### Calculated values of volume per atom and density for a set of crystals that contain ruthenium

This table collects 9 crystals that contain ruthenium. Their volume per atom and density were calculated with the unnamed code at the PBE level. Mean atomic masses are taken from the formulas and are not part of the calculated output.

```
crystal	structure	volume per atom (Å³)	mean atomic mass (u)	density (g/cm³)
Ir2Ru	P-3m1	14.3	162	18.8
Ir3Ru2	P-6m2	14.3	156	18.1
RuW2	I4/mmm	15.6	156	16.6
TaRu2	I4/mmm	15.7	128	13.5
PdPtRu3	cubic perovskite	20.3	121	9.9
LiRu	CsCl type	12.1	54	7.4
RuSe	zinc blende	20.8	90	7.2
Na2Ru	R3m	19.5	49	4.2
K4Ru	Pm-3m	56.3	51	1.5
```

Of all entries, LiRu has the smallest volume per atom and K4Ru the largest, at 12.1 Å³ and 56.3 Å³ respectively. Looking at volume per atom and density side by side, most crystals with a larger volume per atom show a lower density. One exception is RuW2. Its volume per atom is larger than that of LiRu (15.6 Å³ against 12.1 Å³), yet its density is higher (16.6 g/cm³ against 7.4 g/cm³). Although RuW2 has the larger volume per atom, it is the denser of the two because its atoms are heavier on average, 156 u against 54 u for LiRu.